For 7 point defects in crystals that contain aluminium, we calculated the maximum atomic spin moment and gap between filled and empty levels using r2SCAN as implemented in the unnamed plane-wave code, and the results are collected here.

| crystal | crystal structure | defect | max. spin moment of an atom (μB) | gap between filled and empty levels (eV) |
|---|---|---|---|---|
| AlN | wurtzite | Ge-doped, cell of 48 atoms | 0.2 | 0.0 |
| Sc2AlGaN4 | I-4 | Al vacancy, cell of 31 atoms | 0.2 | 0.0 |
| Mg2Al3GaO8 | Cm | Al vacancy (4-fold site), cell of 55 atoms | 0.6 | 0.1 |
| AlP | zinc blende | Ni-doped, cell of 54 atoms | 1.3 | 0.2 |
| AlAs | zinc blende | Fe-doped, cell of 54 atoms | 3.6 | 0.7 |
| LaAlO3 | R-3c | Er-doped, cell of 40 atoms | 2.9 | 2.1 |
| Al2O3 | Pbcn | Er-doped, cell of 40 atoms | 2.9 | 3.5 |

Crystals with a larger maximum atomic spin moment tend to have a larger gap between filled and empty levels as well. Compare Fe-doped AlAs and Er-doped Al2O3: the maximum atomic spin moment is larger for Fe-doped AlAs (3.6 μB against 2.9 μB), while the gap between filled and empty levels of Fe-doped AlAs is smaller (0.7 eV against 3.5 eV).